Effective electron mass, refractive index and effective hole mass, computed for crystals that contain sulfur

This table covers 18 crystals that contain sulfur. Their effective electron mass, refractive index and effective hole mass were calculated with r2SCAN+D3(BJ) using the unnamed code.

| crystal | electron mass (mₑ) | long-wavelength refractive index | hole mass (mₑ) |
|---|---|---|---|
| ScAlCuAgS4 (I-4) | 1.60 | 2.53 | 1.46 |
| Zn2AlCuS4 (I-42m) | 0.22 | 2.39 | 0.76 |
| Zn2AlAgSe2S2 (Fmm2) | 0.19 | 2.42 | 0.91 |
| Al2CuAgS4 (I-42m) | 0.25 | 2.38 | 0.70 |
| GaPSe2S2 (C2) | 0.71 | 2.44 | 0.68 |
| WSeS (P-3m1) | 0.53 | 3.36 | 0.75 |
| Sc2CuAgS4 (I-42m) | 1.45 | 2.61 | 1.28 |
| AuBS2 (I-42d) | 0.24 | 3.05 | 0.65 |
| SnSeS (P3m1) | 0.37 | 2.81 | 0.67 |
| BaCaW2S8 (I-4) | 1.03 | 2.41 | 1.51 |
| MgCu2SiS4 (I-42m) | 0.31 | 2.47 | 0.74 |
| MoS2 (P6_3/mmc) | 0.63 | 3.44 | 0.72 |
| WS2 (R3m) | 0.56 | 3.29 | 0.64 |
| Au2C2SN2O (Pm) | 0.91 | 2.12 | 0.92 |
| CuAg2PS4 (I-4) | 0.23 | 2.72 | 0.87 |
| Mg2AlAgS4 (I-42m) | 0.26 | 2.11 | 1.73 |
| CaMgAlAgS4 (I-4) | 0.28 | 2.10 | 1.84 |
| Ca2AlAgS4 (I-42m) | 0.30 | 2.07 | 1.82 |

Crystals with a larger effective hole mass tend to have a lower refractive index. Compared with Al2CuAgS4, Sc2CuAgS4 has a larger effective hole mass, 1.28 mₑ against 0.70 mₑ. Even so, its refractive index of 2.61 is higher than that of Al2CuAgS4, 2.38. Zn2AlCuS4 and WSeS have nearly the same effective hole mass, 0.76 mₑ and 0.75 mₑ, but clearly different refractive indices, 2.39 and 3.36. Among the 3 crystals that contain tungsten, the refractive index averages 3.02. The remaining crystals average 2.51.